Listed are 8 films with (11-20) faces that contain hydrogen. For each, band gap and surface energy were calculated with r2SCAN, using VASP 6.6.1.

| crystal | crystal structure | film | band gap (eV) | surface energy (J/m²) |
|---|---|---|---|---|
| ThPd2H2(11-20) | P6/mmm | 4.6 Å | 0.000 | 1.0 |
| SrGaSiH(11-20) | P3m1 | 8.3 Å | 0.716 | 0.9 |
| CaGaGeH(11-20) | P3m1 | 4.2 Å | 0.695 | 0.8 |
| SrAlSnH(11-20) | P3m1 | 6.7 Å | 0.250 | 0.8 |
| CdHClO(11-20) | P6_3mc | 7.3 Å | 3.577 | 0.5 |
| YH2Cl(11-20) | P6/mmm | 3.8 Å | 3.253 | 0.5 |
| Li2HCl(11-20) | R-3m | 11.6 Å | 4.253 | 0.3 |
| AgHF2(11-20) | R-3m | 7.4 Å | 2.326 | 0.2 |

Of all entries, Li2HCl(11-20) has the largest band gap, at 4.253 eV, and ThPd2H2(11-20) the smallest, at 0.000 eV. A larger band gap mostly goes with a lower surface energy. CdHClO(11-20) and AgHF2(11-20) do not follow this tendency. The band gap of CdHClO(11-20) is larger (3.577 eV vs. 2.326 eV), yet its surface energy is higher than that of AgHF2(11-20) (0.5 J/m² vs. 0.2 J/m²). The 3 crystals that contain chlorine have a mean band gap of 3.694 eV. For the others, the mean is 0.797 eV.